# Table of effective electron mass and band gap for single layers

For each of 8 single layers, the table shows the effective electron mass and band gap. These figures were computed with PBE, using GPAW. The structures come from an earlier relaxation with PBE+D3(BJ).

| crystal | electron mass (mₑ) | band gap (eV) |
|---|---|---|
| Ga2SeS | 0.197 | 2.27 |
| WS2 | 0.316 | 1.92 |
| Ga2InSe2S | 0.202 | 1.90 |
| MoS2 | 0.476 | 1.76 |
| InSe | 0.186 | 1.70 |
| Ga2TeSe | 0.157 | 1.27 |
| Bi2Te2Se | 0.095 | 0.91 |
| Sb4Te3Se3 | 0.115 | 0.83 |

As a rule here, the effective electron mass is larger in crystals whose band gap is larger. Not every crystal fits. Ga2SeS has the larger band gap (2.27 eV, against 1.76 eV for MoS2) but the smaller effective electron mass (0.197 mₑ, against 0.476 mₑ). At one end of the effective electron mass column stands MoS2 with 0.476 mₑ. At the other end stands Bi2Te2Se with 0.095 mₑ. The 4 crystals that contain sulfur have a mean effective electron mass of 0.298 mₑ. For the others, the mean is 0.138 mₑ.